### Values of distance to the site's neighbours and change in volume per atom in point defects in crystals that contain copper

The table covers 11 point defects in crystals that contain copper. Their distance to the site's neighbours and change in volume per atom were obtained from calculations with PET-MAD-S 1.6 in UPET 0.3.1.

| crystal | crystal structure | defect | mean distance to neighbours (Å) | change in volume (%) |
|---|---|---|---|---|
| ZnCuSe2 | R3m | 25% P | 2.3157 | -3.92 |
| LaCu5 | P6/mmm | 16.7% Hf | 3.0564 | -1.92 |
| AlCu2Ag2 | R3m | 25% Si | 2.7269 | -0.73 |
| SrCu4As2 | R-3m | 12.5% S | 2.4254 | -0.51 |
| AlCuSe2 | I-42d | Si-doped, cell of 32 atoms | 2.3352 | -0.51 |
| GaCuSe2 | I-42d | Al-doped, cell of 32 atoms | 2.4102 | -0.15 |
| ZrCuSiAs | P4/nmm | 25% Ge, +2% biaxial strain in the (001) plane | 2.7363 | 0.29 |
| YCu | CsCl type | Ga-doped, cell of 32 atoms | 3.0446 | 0.67 |
| CuS2 | Pa-3 | 6.25% Se | 2.1688 | 1.27 |
| AlCuSeS | R3m | 25% Pt | 2.3502 | 1.40 |
| Al7Cu | C2/m | Cd-doped, cell of 24 atoms | 2.8448 | 1.87 |

Change in volume per atom and distance to the site's neighbours show no consistent trend with respect to each other here. The mean distance to the site's neighbours is 2.3528 Å for the 4 crystals that contain selenium and 2.7147 Å for all others.